A survey of lattice parameter b and lattice parameter a in crystals of space group I2_12_12_1 that contain arsenic

For 13 crystals of space group I2_12_12_1 that contain arsenic, the lattice parameter b and lattice parameter a were calculated with MACE-MPA-0, using MACE 0.3.16. The results are collected in the table that follows. Unlike the other columns, the mean atomic mass was not calculated but derived from each formula.

\begin{tabular}{lrrr}
\hline
crystal & b (Å) & a (Å) & mean atomic mass (u) \\
\hline
GaAuAsCl & 6.785 & 5.699 & 94 \\
GaAgAsCl & 6.463 & 6.188 & 72 \\
AlGaBiAs & 6.106 & 6.111 & 95 \\
LiGaAsCl & 5.981 & 5.907 & 47 \\
MgGeAsP & 5.980 & 5.874 & 51 \\
GaCuAsBr & 5.974 & 5.739 & 72 \\
MgSiAsP & 5.926 & 5.809 & 40 \\
ZnSiSbAs & 5.924 & 5.833 & 73 \\
CdSiAsP & 5.902 & 5.829 & 62 \\
ZnSnAsP & 5.837 & 5.804 & 72 \\
ZnSiAsP & 5.588 & 5.580 & 50 \\
AlBAs2 & 5.522 & 5.303 & 47 \\
InBAsP & 5.112 & 5.146 & 58 \\
\hline
\end{tabular}

The lattice parameter b ranges from 5.112 Å for InBAsP to 6.785 Å for GaAuAsCl. A larger lattice parameter a usually goes along with a larger lattice parameter b, although the pattern is not strict. The trend fails for ZnSiSbAs against GaAuAsCl: ZnSiSbAs leads in lattice parameter a (5.833 Å against 5.699 Å), but its lattice parameter b is smaller (5.924 Å against 6.785 Å).